Crystals of space group P31m that contain tellurium: volume per atom, lattice parameter c and longitudinal speed of sound

The table lists the volume per atom, lattice parameter c and longitudinal speed of sound of 11 crystals of space group P31m that contain tellurium, calculated with PBEsol in the unnamed code.

```
crystal,volume per atom (Å³),c (Å),longitudinal speed of sound (km/s)
Mg2ZnCd3Te6,32.82,7.394,3.4
MgZn2Cd3Te6,31.89,7.350,3.4
LiAl3Ag2Te6,26.11,7.425,3.6
Mg3Zn2CdTe6,31.58,7.343,3.6
MgZn5Te3S3,24.09,6.729,4.3
Mg3ZnCd2Te6,32.65,7.394,3.5
Cd6Te3Se2S,30.44,7.225,3.4
Zn5CdTe6,28.86,7.119,3.7
Cd6Te3SeS2,29.81,7.180,3.4
Be5CdTe6,23.70,6.674,4.3
Li2Al3AgTe6,26.05,7.425,3.5
```

The smallest volume per atom belongs to Be5CdTe6 (23.70 Å³), the largest volume per atom to Mg2ZnCd3Te6 (32.82 Å³). In most cases, a crystal with a higher longitudinal speed of sound shows a smaller volume per atom. The tendency does not hold for Mg3ZnCd2Te6 and Cd6Te3Se2S. Although Mg3ZnCd2Te6 has a higher longitudinal speed of sound (3.5 km/s against 3.4 km/s), its volume per atom is larger than that of Cd6Te3Se2S (32.65 Å³ against 30.44 Å³). Another exception comes from Mg3Zn2CdTe6 and Cd6Te3SeS2. The longitudinal speed of sound of Mg3Zn2CdTe6 is higher (3.6 km/s versus 3.4 km/s), yet Mg3Zn2CdTe6 has a larger volume per atom than Cd6Te3SeS2, with 31.58 Å³ compared with 29.81 Å³. On average, the volume per atom is 30.22 Å³ for the 8 crystals that contain cadmium and 25.42 Å³ for the rest.